We calculated the minimum direct gap and effective electron mass of 13 crystals of space group Amm2. The method was PBE. The program was CP2K 2026.2. The results are collected in the table below. The crystal structures were relaxed before these calculations. This was done with another method, PBEsol. One column is different from the others. The mean atomic mass comes from the formula, not from the calculations.

| crystal | minimum direct gap (eV) | mean atomic mass (u) | electron mass (mₑ) |
|---|---|---|---|
| KZr2BiO6 | 4.01 | 52.7 | 1.00 |
| KTi2BiO6 | 2.84 | 44.0 | 1.38 |
| KHf2BiO6 | 3.96 | 70.1 | 1.09 |
| NbTlPb2O6 | 1.72 | 80.8 | 0.55 |
| CaHf2PbO6 | 3.32 | 70.0 | 0.72 |
| Ga3InN4 | 0.83 | 47.5 | 0.10 |
| ZrSnPb2O6 | 2.26 | 72.0 | 0.32 |
| Sr2HfPbO6 | 1.46 | 65.7 | 0.25 |
| MgZn3O4 | 1.30 | 35.6 | 0.22 |
| SrCa2Ti3O9 | 2.33 | 30.4 | 0.66 |
| ScNbPb2O6 | 2.61 | 64.8 | 1.12 |
| GePN3 | 1.13 | 29.1 | 0.44 |
| Ba2SrTi3O9 | 2.28 | 43.3 | 0.64 |

Now compare the effective electron mass with the minimum direct gap. Crystals with a larger effective electron mass mostly have a larger minimum direct gap as well. This is a tendency, not a strict rule. Not every crystal follows this trend. Compare KTi2BiO6 with KZr2BiO6. KTi2BiO6 has the larger effective electron mass of the two, 1.38 mₑ against 1.00 mₑ. Yet its minimum direct gap is smaller, 2.84 eV against 4.01 eV. Which crystal has the largest effective electron mass? The answer is KTi2BiO6, with 1.38 mₑ. The smallest effective electron mass is found for Ga3InN4, with 0.10 mₑ.